We calculated the surface energy, density of states near the Fermi level and work function of 13 films with (110) faces that contain silicon with PBEsol in Quantum ESPRESSO. The table reports the results.

```
crystal        crystal structure    film  surface energy (J/m²)  DOS within 0.2 eV of the Fermi level (states/eV per atom)  work function (eV)
W2MoSi6(110)                Fmmm   3.9 Å                    2.8                                                       0.51                 5.0
Mn2RuSi(110)               F-43m   4.0 Å                    2.8                                                       1.19                 4.7
TiVSi4(110)                 F222   6.1 Å                    2.7                                                       0.82                 4.3
MnCo2Si(110)             Heusler   7.9 Å                    2.5                                                       0.71                 4.9
HfTiSi2(110)              Pmc2_1   9.0 Å                    2.3                                                       0.74                 3.4
RuSi(110)              CsCl type  16.5 Å                    1.9                                                       0.31                 5.0
ScNbSi4(110)                F222   4.2 Å                    1.7                                                       0.61                 3.7
CoRuSi2(110)              P4/mmm   8.1 Å                    1.4                                                       0.39                 4.8
Si(110)                 I4_1/amd  11.8 Å                    1.3                                                       0.43                 4.7
CoNiSiGe(110)               Pmm2   6.7 Å                    1.3                                                       0.70                 4.8
Ni2SiGe(110)                Pmm2   9.0 Å                    1.0                                                       0.29                 4.7
NiPdSiGe(110)               Pmm2   9.3 Å                    0.9                                                       0.27                 4.8
SiSn3(110)                 I-42d   8.4 Å                    0.6                                                       0.43                 4.3
```

Where the density of states near the Fermi level is higher, the surface energy is usually higher too. The tendency does not hold for HfTiSi2(110) and W2MoSi6(110). Although the density of states near the Fermi level is higher for HfTiSi2(110), at 0.74 states/eV per atom compared with 0.51 states/eV per atom, its surface energy of 2.3 J/m² is lower than the 2.8 J/m² of W2MoSi6(110). A further exception appears when CoNiSiGe(110) is compared with RuSi(110). Here CoNiSiGe(110) shows the higher density of states near the Fermi level (0.70 states/eV per atom against 0.31 states/eV per atom). Yet its surface energy of 1.3 J/m² is lower than the 1.9 J/m² found for RuSi(110).